For 10 crystals that contain titanium I calculated the Debye temperature, band gap, mean nearest-neighbour distance and net spin moment per atom with PBE, using the unnamed code. The results are in the table.

```
crystal,elastic Debye temperature (K),band gap (eV),mean nearest-neighbour distance (Å),net moment per atom (μB)
Ti3Ag (Cu3Au type),236.83,0.000,2.897,0.160
YTiAl2O6 (Imm2),605.15,0.355,1.934,0.100
HfTiNi2O6 (R3),483.45,1.181,1.978,0.400
TiAl2Pt (Heusler),347.48,0.000,2.703,0.528
TiNiO3 (R-3),608.75,1.046,1.915,0.400
Ti8Mn4BeOs3 (Pm-3m),388.29,0.000,2.613,0.075
TiVW2O8 (Immm),585.34,0.000,1.965,0.203
Ti2CoSi (F-43m),450.57,0.000,2.607,0.750
Ti2CoNiO6 (R3),569.89,0.460,1.916,0.500
TiMnCo2 (Heusler),473.69,0.000,2.530,1.234
```

- In terms of Debye temperature, TiNiO3 was at the top with 608.75 K and Ti3Ag at the bottom with 236.83 K.
- Crystals with a larger mean nearest-neighbour distance mostly had a lower Debye temperature.
- One exception was YTiAl2O6: its mean nearest-neighbour distance was larger than that of Ti2CoNiO6 (1.934 Å against 1.916 Å), yet its Debye temperature was higher (605.15 K against 569.89 K).
- Taking only the 5 crystals that contain oxygen, I got a mean Debye temperature of 570.52 K. The others gave a mean of 379.37 K.

Some of these crystals exist only on paper, and calculations like these did not tell whether all of them can be made.